### Table of band gap, ionisation energy and electron affinity for films that contain lead

The table covers 7 films that contain lead. For each one it lists the band gap, ionisation energy and electron affinity, as calculated in VASP with rSCAN. Keep in mind that the structures were not relaxed with the same method: the relaxation was done with PBEsol.

\begin{tabular}{lrrrrr}
\hline
crystal & crystal structure & film & band gap (eV) & ionisation energy (eV) & electron affinity (eV) \\
\hline
SiPbC2(11-20) & R3m & 10.2 Å & 0.5 & 4.14 & 3.64 \\
Sn2PbTe2Se(11-20) & P3m1 & 8.8 Å & 0.8 & 4.71 & 3.92 \\
HgPb3Te3Se(010) & Amm2 & 12.1 Å & 1.1 & 4.92 & 3.78 \\
Pb5Te2Se3(110) & C2/m & 8.3 Å & 1.2 & 4.88 & 3.72 \\
Pb2SeS(100) & Pmn2\_1 & 8.6 Å & 1.3 & 4.71 & 3.46 \\
MgPbSeS(11-20) & R3m & 8.0 Å & 2.1 & 5.31 & 3.18 \\
CaPbS2(11-20) & R-3m & 8.1 Å & 2.1 & 4.64 & 2.51 \\
\hline
\end{tabular}

The largest electron affinity in the table belongs to Sn2PbTe2Se(11-20), at 3.92 eV, and the smallest to CaPbS2(11-20), at 2.51 eV. As a rule, the crystals with a larger band gap have a smaller electron affinity, though the rule is not strict. The tendency does not hold everywhere. Take HgPb3Te3Se(010) and SiPbC2(11-20): HgPb3Te3Se(010) has the larger band gap, 1.1 eV against 0.5 eV, but its electron affinity of 3.78 eV is larger than the 3.64 eV of SiPbC2(11-20).